## Volume per atom, elastic constant C12 and density of crystals of two elements: calculated values

The following table holds the volume per atom, elastic constant C12 and density of 8 crystals of two elements. The values come from calculations in UPET with PET-OMat-S+D3(BJ).

| crystal | volume per atom (Å³) | C12 (GPa) | density (g/cm³) |
|---|---|---|---|
| SrTe2 (Pa-3) | 39.76 | 21.8 | 4.772 |
| ZrSe2 (CdI2 type) | 24.38 | 23.6 | 5.657 |
| VI2 (CdI2 type) | 30.59 | 15.6 | 5.514 |
| VCl2 (CdI2 type) | 20.85 | 10.0 | 3.235 |
| GaN (zinc blende) | 11.51 | 131.2 | 6.038 |
| VBr2 (CdI2 type) | 24.74 | 18.3 | 4.715 |
| Mg3As2 (P-3m1) | 20.51 | 46.8 | 3.607 |
| AlF3 (R-3c) | 11.05 | −43.4 | 3.156 |

Across the table, the density mostly increases with the elastic constant C12. The tendency does not hold for Mg3As2 compared with VI2. Although the elastic constant C12 of Mg3As2 is higher, at 46.8 GPa against 15.6 GPa, its density of 3.607 g/cm³ is lower than the 5.514 g/cm³ of VI2. The series VCl2 10.0 GPa, VBr2 18.3 GPa, VI2 15.6 GPa varies a single element down its group. The elastic constant C12 rises at some steps and falls at others.